We worked through 9 films with (100) faces in UPET 0.3.1, computing the surface energy and mean nearest-neighbour distance of each with PET-MAD-S 1.6, and the results went into the table below.

\begin{tabular}{lrrrr}
\hline
crystal & crystal structure & film & surface energy (J/m²) & mean nearest-neighbour distance (Å) \\
\hline
BaSrBi(100) & I4/mmm & 10.2 Å & 0.389 & 3.4537 \\
In(100) & I4/mmm & 6.7 Å & 0.409 & 3.2461 \\
ThSb2(100) & P4/nmm & 6.5 Å & 1.179 & 3.1394 \\
K5Br2Cl3(100) & C2/m & 13.3 Å & 0.371 & 3.0616 \\
AuSn2Pb2(100) & Aea2 & 6.9 Å & 0.411 & 2.7689 \\
TiMo(100) & Cmmm & 9.4 Å & 2.698 & 2.6114 \\
ThRhSi3(100) & I4mm & 6.4 Å & 1.339 & 2.5137 \\
NbNi2Ge(100) & Pmmn & 4.0 Å & 2.087 & 2.3840 \\
HfO2(100) & P4\_2/nmc & 21.6 Å & 1.321 & 2.0388 \\
\hline
\end{tabular}

Of all the crystals, TiMo(100) had the highest surface energy, 2.698 J/m², and K5Br2Cl3(100) had the lowest surface energy, 0.371 J/m². On the whole, surface energy and mean nearest-neighbour distance pulled in opposite directions here. Where the surface energy was higher, the mean nearest-neighbour distance was mostly smaller. Take TiMo(100) and HfO2(100). TiMo(100) had a higher surface energy (2.698 J/m² vs. 1.321 J/m²) but a larger mean nearest-neighbour distance (2.6114 Å vs. 2.0388 Å), which went against the trend. In(100) and K5Br2Cl3(100) broke the pattern too: In(100) had the higher surface energy, 0.409 J/m² against 0.371 J/m², yet its mean nearest-neighbour distance was larger, 3.2461 Å against 3.0616 Å.